This table holds calculated values of the maximum atomic spin moments for 13 crystals of four elements, obtained with SCAN in VASP 6.6.1. We use crystal structures that were relaxed beforehand with PBE. The column for mean atomic mass comes from the formula alone and not from the calculations.

| crystal | structure | mean atomic mass (u) | max. spin moment of an atom (μB) |
|---|---|---|---|
| Li2V3MnO8 | P6_3mc | 25.0 | 4.175 |
| VInB2O6 | R-3 | 28.3 | 1.848 |
| SrCu2B2O6 | I4/mcm | 30.2 | 0.663 |
| Ti2VWO8 | Pmmm | 38.2 | 1.392 |
| CdFe4GeO8 | F-43m | 38.3 | 3.927 |
| HfV2MoO8 | Cmmm | 42.0 | 1.430 |
| RbMnCuN2 | P-4m2 | 46.4 | 3.399 |
| HfCrCN | R3m | 64.1 | 2.717 |
| Al6Co3AgPt2 | P-3m1 | 69.7 | 1.493 |
| MnCoCu3Pd3 | P-4m2 | 78.0 | 4.184 |
| CdNiAg3Se4 | P-43m | 90.1 | 0.981 |
| Mn2ZnCdTe4 | R3m | 99.8 | 4.438 |
| CoIrW3Mo3 | R3 | 136.3 | 1.771 |

Across the table, the maximum atomic spin moment gives no clear indication of the mean atomic mass.